Poisson's ratio and transverse speed of sound of crystals of two elements

For 12 crystals of two elements, the Poisson's ratio and transverse speed of sound were calculated with PBE in VASP and are given in the table.

```
crystal,Poisson's ratio,transverse speed of sound (km/s)
AgAu7 (Fm-3m),0.407,1.24
Ir2P (antifluorite),0.348,2.45
Ta3W (Fm-3m),0.347,2.10
WMo2 (Fmmm),0.299,3.12
Ga2Co (P4/mmm),0.285,2.74
ZnTe (P6_422),0.272,2.07
Mg7Ta (Fm-3m),0.263,2.93
Ca2Si (antifluorite),0.227,3.56
Si7Sn (P-4m2),0.223,4.27
GeSe (rock salt),0.204,2.82
Ge5C3 (P-43m),0.191,4.11
SiO2 (Pna2_1),-0.050,3.89
```

- Poisson's ratio ranges from -0.050 for SiO2 to 0.407 for AgAu7.
- Crystals with a higher transverse speed of sound mostly have a lower Poisson's ratio.
- The tendency fails for Ir2P and ZnTe. Although Ir2P has the higher transverse speed of sound (2.45 km/s against 2.07 km/s), its Poisson's ratio is higher (0.348 against 0.272).
- WMo2 has a higher transverse speed of sound than GeSe (3.12 km/s against 2.82 km/s), yet a higher Poisson's ratio (0.299 against 0.204). This pair is a further exception.